# Effective electron mass, volume per atom and band gap computed for crystals that contain oxygen

The effective electron mass, volume per atom and band gap of 14 crystals that contain oxygen are given in the table. All of them were obtained from calculations with r2SCAN+rVV10 in VASP.

```
crystal            electron mass (mₑ)  volume per atom (Å³)  band gap (eV)
TiO2 (P2_1/c)                     1.9                   9.6            2.6
PdGeO3 (C2/m)                     1.3                  12.0            0.8
Ge2O3 (R-3)                       1.1                  13.1            3.1
BaSc2B2O7 (R32)                   0.6                  17.7            4.5
BaSrTi2O6 (P4mm)                  0.6                  12.3            2.2
MgSnO2 (P4mm)                     0.5                  17.2            1.7
KNaTa2O6 (Amm2)                   0.4                  12.5            2.7
SrO (P4/nmm)                      0.4                  16.2            4.1
MgSiO3 (R-3)                      0.4                   8.7            7.1
Lu2Ge2O5 (P-3m1)                  0.4                  13.9            0.7
AlGaO3 (Pnma)                     0.3                   9.2            3.6
LiInO2 (I4_1/amd)                 0.3                  10.8            2.6
AlInO3 (R3m)                      0.3                  10.8            2.9
SnO2 (Pbcn)                       0.2                  11.8            2.1
```

The band gap is largest for MgSiO3 (7.1 eV) and smallest for Lu2Ge2O5 (0.7 eV). I could not find any clear connection between the volume per atom and the band gap in these crystals.